A computational survey of density of states near the Fermi level and defect formation energy in titanium vacancies

I calculated the density of states near the Fermi level and defect formation energy of 14 titanium vacancies with PBEsol in the unnamed code and list the results in the table below.

| crystal | crystal structure | defect | DOS within 0.4 eV of the Fermi level (states/eV per atom) | defect formation energy (eV) |
|---|---|---|---|---|
| TiVC2 | P4/mmm | Ti vacancy, cell of 31 atoms | 0.384 | 7.15 |
| Ti4Al2WC3 | R3m | Ti vacancy (site 3 of 4), cell of 39 atoms | 0.469 | 5.84 |
| Ti2VCN2 | P3m1 | Ti vacancy (next to 6 N), cell of 23 atoms | 0.349 | 3.94 |
| HfTi4N4 | I4/m | Ti vacancy, cell of 35 atoms | 0.404 | 3.72 |
| ZrTiN | Cmmm | Ti vacancy, cell of 23 atoms | 0.635 | 3.59 |
| Zr2HfTiSi4 | Pm | Ti vacancy, cell of 31 atoms | 0.399 | 3.55 |
| Zr3Ti3SiGe2 | P-62m | Ti vacancy, cell of 26 atoms | 0.864 | 3.20 |
| TiAlNi2 | Heusler | Ti vacancy, cell of 31 atoms | 0.769 | 2.88 |
| ZrHfTiN3 | Imm2 | Ti vacancy, cell of 29 atoms | 0.292 | 2.69 |
| TiB2 | P6/mmm | Ti vacancy, cell of 23 atoms | 0.190 | 2.56 |
| HfTiGa4 | I-4m2 | Ti vacancy, cell of 23 atoms | 0.370 | 1.91 |
| TiSi | Pnma | Ti vacancy, cell of 31 atoms | 0.484 | 1.80 |
| Ti2PdIrSi4 | Pm | Ti vacancy (site 2 of 2), cell of 31 atoms | 0.477 | 1.46 |
| TiSi2 | Cmcm | Ti vacancy, cell of 29 atoms | 0.285 | 0.99 |

- No consistent trend links the density of states near the Fermi level to the defect formation energy among these crystals.
- At the upper end of the density of states near the Fermi level values lies the Ti vacancy in Zr3Ti3SiGe2 with 0.864 states/eV per atom. At the lower end lies the Ti vacancy in TiB2 with 0.190 states/eV per atom.
- I find a similar density of states near the Fermi level for the Ti vacancy in Ti4Al2WC3 and the Ti vacancy in Ti2PdIrSi4, 0.469 states/eV per atom against 0.477 states/eV per atom, while the defect formation energy separates them clearly, 5.84 eV against 1.46 eV.